## Calculated band gap, volume per atom and density of crystals of space group P4_12_12

We calculate the band gap, volume per atom and density of 7 crystals of space group P4_12_12. We use PBE and run the calculations in VASP. The table below shows the results. The column of mean atomic mass needs no calculation. The formula determines it.

| crystal | band gap (eV) | volume per atom (Å³) | mean atomic mass (u) | density (g/cm³) |
|---|---|---|---|---|
| GaSb | 0.0 | 29.5 | 96 | 5.39 |
| BeTe | 1.3 | 22.8 | 68 | 4.98 |
| ZnS | 1.5 | 20.3 | 49 | 3.99 |
| MgS | 2.8 | 22.3 | 28 | 2.10 |
| BeS | 2.4 | 14.6 | 21 | 2.34 |
| SiC | 0.6 | 10.5 | 20 | 3.18 |
| SiO2 | 5.5 | 15.2 | 20 | 2.18 |

- GaSb has the largest volume per atom in the table, at 29.5 Å³. SiC has the smallest, at 10.5 Å³.
- The mean atomic mass and the volume per atom tend to rise together. A higher mean atomic mass usually goes with a larger volume per atom.
- An exception is ZnS against MgS. Its mean atomic mass is higher (49 u against 28 u), yet its volume per atom is smaller (20.3 Å³ against 22.3 Å³).